Films with (010) faces compared by density of states near the Fermi level, work function and net spin moment per atom

The table below lists the density of states near the Fermi level, work function and net spin moment per atom of 10 films with (010) faces. I calculated all values with r2SCAN in the unnamed plane-wave code. The structures themselves come from an earlier relaxation with PBE.

\begin{tabular}{lrrrrr}
\hline
crystal & crystal structure & film & DOS within 0.2 eV of the Fermi level (states/eV per atom) & work function (eV) & net moment per atom (μB) \\
\hline
Fe3CoNiPt(010) & Amm2 & 3.7 Å & 1.0 & 4.674 & 2.1 \\
MnFe2Co(010) & Imm2 & 6.0 Å & 0.8 & 4.760 & 2.8 \\
MnFe6Co(010) & – & 8 Å, Mn at the surface & 0.8 & 4.779 & 2.8 \\
Fe2CoPt(010) & Immm & 8.5 Å & 0.7 & 4.911 & 2.1 \\
CrSb2(010) & Pnnm & 3.4 Å & 0.7 & 4.778 & 1.5 \\
MnCuAs(010) & Pnma & 5.5 Å & 0.5 & 4.330 & 1.4 \\
MnZnPd4(010) & P2\_1/m & 4.1 Å & 0.4 & 4.658 & 0.8 \\
TiVO4(010) & Cmmm & 13.1 Å & 0.3 & 5.771 & 0.2 \\
Na2CoRuO4(010) & C2/m & 7.6 Å & 0.2 & 3.319 & 0.6 \\
TiRuO4(010) & Cmmm & 6.7 Å & 0.1 & 5.803 & 0.3 \\
\hline
\end{tabular}

The highest density of states near the Fermi level in the table belongs to Fe3CoNiPt(010), at 1.0 states/eV per atom, and the lowest to TiRuO4(010), at 0.1 states/eV per atom. Crystals with a larger net spin moment per atom mostly turn out to have a higher density of states near the Fermi level as well. The tendency does not hold for MnFe2Co(010) compared with Fe3CoNiPt(010). Although the net spin moment per atom of MnFe2Co(010) is larger (2.8 μB against 2.1 μB), its density of states near the Fermi level, 0.8 states/eV per atom, is lower than the 1.0 states/eV per atom of Fe3CoNiPt(010).